For 16 crystals that contain scandium, the shear modulus and minimum optical phonon frequency were calculated with MACE-MPA-0+D3(BJ) using MACE 0.3.16. The results are collected in the following table.

\begin{tabular}{lrrr}
\hline
crystal & structure & shear modulus (GPa) & min. optical phonon at Γ (cm⁻¹) \\
\hline
Sc7AlN8 & Fmm2 & 76.64 & 107.2 \\
ScAlO3 & Cm & 77.64 & 147.4 \\
ScAlIn2N4 & P-42m & 49.48 & 105.6 \\
ScInCu2O4 & C2/m & 35.99 & 79.7 \\
Y2ScInN4 & R3m & 110.13 & 81.1 \\
Lu2ScAlO6 & P-6m2 & 77.74 & 73.6 \\
MgSc2SnO6 & P-6m2 & 32.30 & 69.8 \\
Sc2ZnSnO6 & P-6m2 & 29.40 & -41.2 \\
YSc3B4O12 & R32 & 40.45 & 42.6 \\
YScInN3 & P3m1 & 106.05 & 87.3 \\
ScNbSi2O8 & I-4m2 & 90.87 & 133.2 \\
YScCO & P6\_3mc & 53.52 & 61.4 \\
LaScNb2O8 & C2 & 49.98 & 115.9 \\
LiScO2 & P4\_12\_12 & 22.92 & 39.2 \\
ScAl3O6 & R-3 & 104.97 & 217.3 \\
NaSc2AgO4 & C2/m & 44.51 & 20.5 \\
\hline
\end{tabular}

There is a general tendency for the minimum optical phonon frequency to be higher in crystals with a higher shear modulus. The tendency does not hold for Y2ScInN4 and ScAlO3: with 110.13 GPa the shear modulus of Y2ScInN4 is higher than the 77.64 GPa of ScAlO3, while the minimum optical phonon frequency of Y2ScInN4, 81.1 cm⁻¹, is lower than that of ScAlO3, 147.4 cm⁻¹.

Averaged over the 5 crystals that contain aluminium, the minimum optical phonon frequency is 130.2 cm⁻¹. For the others, the average is 62.7 cm⁻¹. At the two ends of the range in minimum optical phonon frequency are Sc2ZnSnO6, with −41.2 cm⁻¹, and ScAl3O6, with 217.3 cm⁻¹. With a shear modulus of 106.05 GPa, YScInN3 is close to ScAl3O6 (104.97 GPa). Their minimum optical phonon frequencies, however, are clearly different: 87.3 cm⁻¹ for YScInN3 and 217.3 cm⁻¹ for ScAl3O6. Negative entries in the phonon frequency table represent imaginary frequencies. Their presence means the structure is not stable in the form considered.